# Crystals that contain vanadium: calculated density, volume per atom and formation energy

Calculated values of the density, volume per atom and formation energy are presented for 14 crystals that contain vanadium. The calculations were carried out with VASP 6.6.1 at the r2SCAN level.

\begin{tabular}{lrrr}
\hline
crystal & density (g/cm³) & volume per atom (Å³) & formation energy (eV/atom) \\
\hline
Ta2VCN2 (Pm) & 11.47 & 10.9 & -0.918 \\
VWCN (P3m1) & 11.18 & 9.7 & -0.455 \\
TaVN2 (Pmm2) & 11.05 & 9.8 & -1.313 \\
NbVC2 (Imma) & 6.85 & 10.2 & -0.587 \\
NbVSiC (R3m) & 5.94 & 12.9 & -0.434 \\
TiVN2 (P4/mmm) & 5.79 & 9.1 & -1.573 \\
TiVO4 (I4\_1md) & 4.44 & 10.2 & -2.992 \\
VCu3S4 (I-42m) & 4.33 & 17.7 & -0.641 \\
NbVO5 (Cm) & 4.06 & 13.1 & -2.693 \\
Ti3VO8 (C222) & 3.94 & 11.3 & -3.166 \\
Li6VBr7Cl (I4mm) & 3.59 & 21.2 & -1.790 \\
VSi3C4 (P3m1) & 3.57 & 10.7 & -0.196 \\
Cs2SrV4O12 (P4/mmm) & 3.52 & 18.6 & -2.722 \\
V2S5 (I4/mmm) & 2.15 & 28.9 & -0.414 \\
\hline
\end{tabular}

Of the crystals considered, Ta2VCN2 has the highest density, at 11.47 g/cm³, whereas V2S5 has the lowest, at 2.15 g/cm³. On the whole, the data show an inverse tendency, with a lower density mostly found alongside a larger volume per atom. One exception is Ta2VCN2 relative to TiVN2. The volume per atom is 10.9 Å³ for Ta2VCN2 and 9.1 Å³ for TiVN2, but the density of Ta2VCN2, 11.47 g/cm³, is higher than the 5.79 g/cm³ of TiVN2. Despite occupying more volume per atom, Ta2VCN2 is denser than TiVN2. This is explained by the mean atomic mass, which is 75.48 u for Ta2VCN2 and 31.71 u for TiVN2. The tendency is broken too by VCu3S4 relative to VSi3C4: despite the larger volume per atom of VCu3S4 (17.7 Å³, against 10.7 Å³ for VSi3C4), the density of VCu3S4 (4.33 g/cm³) is higher than that of VSi3C4 (3.57 g/cm³). The higher density of VCu3S4 relative to VSi3C4, despite its larger volume per atom, arises entirely from its heavier atoms, with a mean atomic mass of 46.23 u against 22.91 u. The 4 crystals that contain nitrogen have a mean density of 9.87 g/cm³, compared with 4.24 g/cm³ for the remainder.

Calculations of this kind do not establish whether all of these crystals can be synthesised, and some exist only on paper.